**Density and band gap of crystals that contain beryllium from calculation**

Collected here are the density and band gap of 15 crystals that contain beryllium. None of the values is taken from experiment, since each was obtained in a PBE+D3(BJ) calculation with VASP.

\begin{tabular}{lrrr}
\hline
crystal & structure & density (g/cm³) & band gap (eV) \\
\hline
Be3CS & P3m1 & 2.328 & 1.5 \\
BeCl2 & fluorite & 2.546 & 2.0 \\
BeCl2 & CdI2 type & 2.556 & 5.8 \\
BeCuCl4 & P-4m2 & 2.865 & 0.0 \\
MgBe3O4 & P3m1 & 2.965 & 4.7 \\
BeGeS3 & R3m & 3.179 & 0.7 \\
Li2Be2SeC & P4mm & 3.208 & 1.2 \\
BeCdH2F2 & Cmmm & 3.728 & 3.2 \\
Be2IBr3 & Cm & 3.741 & 4.9 \\
BeIBr & Ima2 & 3.932 & 4.5 \\
ZnBe10CdO12 & P1 & 4.017 & 3.3 \\
Be5CdO6 & Cm & 4.271 & 2.6 \\
Be3CdO4 & I-42m & 4.805 & 3.0 \\
Be2BiBr & P3m1 & 5.604 & 0.0 \\
BePbN2 & P-6m2 & 7.022 & 0.0 \\
\hline
\end{tabular}

Sorting the crystals by band gap does not bring their density into any recognizable order. The density of BePbN2, 7.022 g/cm³, is the highest in the set, whereas that of Be3CS, 2.328 g/cm³, is the lowest. The mean density amounts to 2.656 g/cm³ among the 3 crystals that contain chlorine and to 4.067 g/cm³ among the remaining ones.